Crystals of three elements: calculated formation energy, maximum zone-centre phonon frequency without LO shift and mean nearest-neighbour distance

For 8 crystals of three elements I computed the formation energy, maximum zone-centre phonon frequency without LO shift and mean nearest-neighbour distance with RPBE. The calculations were carried out in the unnamed code, and the table summarizes the results.

| crystal | formation energy (eV/atom) | max. phonon at Γ, no LO shift (cm⁻¹) | mean nearest-neighbour distance (Å) |
|---|---|---|---|
| TaBC2 (P6_3mc) | 0.4603 | 849 | 1.792 |
| TiAlCu2 (P4/mmm) | -0.1800 | 312 | 2.686 |
| Al2NiRu (P4/mmm) | -0.6831 | 367 | 2.577 |
| VBC2 (P6_3mc) | 0.3567 | 795 | 1.746 |
| WSiO4 (Cmmm) | -1.9399 | 842 | 1.840 |
| Li8Se3O (Pm-3m) | -1.2388 | 515 | 2.369 |
| TiAlIr2 (P4/mmm) | -0.8932 | 309 | 2.693 |
| Zn4SeS3 (P3m1) | -0.7460 | 310 | 2.399 |

As a rule, though not without exception, a crystal with a higher maximum zone-centre phonon frequency without LO shift has a smaller mean nearest-neighbour distance here. This does not hold for TaBC2 and VBC2. Although TaBC2 has the higher maximum zone-centre phonon frequency without LO shift (849 cm⁻¹ against 795 cm⁻¹), its mean nearest-neighbour distance (1.792 Å) is larger than that of VBC2 (1.746 Å). The calculated mean nearest-neighbour distance is smallest for VBC2, with 1.746 Å, and largest for TiAlIr2, with 2.693 Å.